Calculated volume per atom and density of crystals that contain cadmium

VASP was used with MS-PBEl to calculate the volume per atom and density of 13 crystals that contain cadmium. The table gives the results. The mean atomic mass comes from the formula alone. No calculation is needed for it.

| crystal | structure | mean atomic mass (u) | volume per atom (Å³) | density (g/cm³) |
|---|---|---|---|---|
| CdTe | zinc blende | 120.00 | 35.6 | 5.60 |
| MnCdTe2 | P-4m2 | 105.64 | 33.8 | 5.19 |
| Cd2TeSe | P-4m2 | 107.85 | 32.4 | 5.52 |
| Cd4GeSn3As8 | C2 | 92.36 | 28.0 | 5.47 |
| ZnCd3Se4 | P-43m | 89.81 | 27.9 | 5.35 |
| Cd2GeSnAs4 | I-4 | 89.48 | 27.3 | 5.45 |
| Cd4Ge3SnAs8 | C2 | 86.60 | 26.5 | 5.43 |
| ZnCd3S4 | P-43m | 66.36 | 24.5 | 4.50 |
| CdPbS2 | P4/mmm | 95.93 | 23.9 | 6.66 |
| CdSnS2 | P4/mmm | 73.81 | 22.6 | 5.41 |
| Cd2Si | antifluorite | 84.30 | 22.1 | 6.33 |
| Mg7CdSi4 | P-43m | 32.91 | 21.5 | 2.54 |
| MgCdS2 | P4/mmm | 50.21 | 19.5 | 4.28 |

CdTe has the largest volume per atom in the table, at 35.6 Å³. MgCdS2 has the smallest, at 19.5 Å³. In most pairs of crystals, the one with the larger volume per atom also has the higher mean atomic mass. Cd2GeSnAs4 is an exception. Its volume per atom is larger than that of CdPbS2, 27.3 Å³ against 23.9 Å³. Yet its mean atomic mass is lower, 89.48 u against 95.93 u. Averaged over the 3 crystals that contain tellurium, the volume per atom is 33.9 Å³. Averaged over the others, it is 24.4 Å³.